Tabulated densities of states near the Fermi level for crystals of space group P6/mmm

In the table that follows, 7 crystals of space group P6/mmm are listed together with their densities of states near the Fermi level, as calculated with rSCAN in GPAW. The crystal structures had been relaxed beforehand with PBEsol. No calculation enters the mean atomic mass, which is fixed by the formula of each crystal.

| crystal | DOS within 0.2 eV of the Fermi level (states/eV per atom) | mean atomic mass (u) |
|---|---|---|
| AlB2 | 0.1 | 16 |
| CsC8 | 0.2 | 25 |
| TaB2 | 0.3 | 68 |
| SrGa2 | 0.4 | 76 |
| Ti | 0.8 | 48 |
| Nb | 0.9 | 93 |
| Ta | 1.0 | 181 |

Crystals with a higher mean atomic mass tend to have a higher density of states near the Fermi level as well. Comparison of TaB2 with Ti shows a departure from this pattern. The mean atomic mass of TaB2 is higher (68 u compared with 48 u), whereas its density of states near the Fermi level is lower (0.3 states/eV per atom compared with 0.8 states/eV per atom).